## Calculated Poisson's ratio, elastic constant C12 and elastic constant C33 of crystals that contain hydrogen

Calculations with rev-vdW-DF2, carried out in VASP, gave the Poisson's ratio, elastic constant C12 and elastic constant C33 of 8 crystals that contain hydrogen shown in the table.

| crystal | structure | Poisson's ratio | C12 (GPa) | C33 (GPa) |
|---|---|---|---|---|
| HS | P4_12_12 | 0.278 | 9.4 | 17.68 |
| HSe | P4_12_12 | 0.271 | 8.5 | 18.66 |
| HO | P4_12_12 | 0.205 | 11.4 | 29.60 |
| CaH2O2 | P-3m1 | 0.247 | 33.3 | 48.15 |
| CdH2O2 | P-3m1 | 0.287 | 53.5 | 54.71 |
| MnH2O2 | P-3m1 | 0.255 | 55.3 | 59.24 |
| NiH2O2 | P-3m1 | 0.239 | 70.8 | 68.11 |
| MgH2O2 | P-3m1 | 0.195 | 46.4 | 71.04 |

With 70.8 GPa, NiH2O2 showed the highest elastic constant C12 of all entries. At the other end, the elastic constant C12 of HSe was 8.5 GPa. Crystals with a higher elastic constant C33 generally had a higher elastic constant C12, although the trend was not strict. An exception was MgH2O2, whose elastic constant C33 of 71.04 GPa exceeded the 59.24 GPa of MnH2O2, while its elastic constant C12 of 46.4 GPa was lower than the 55.3 GPa of MnH2O2.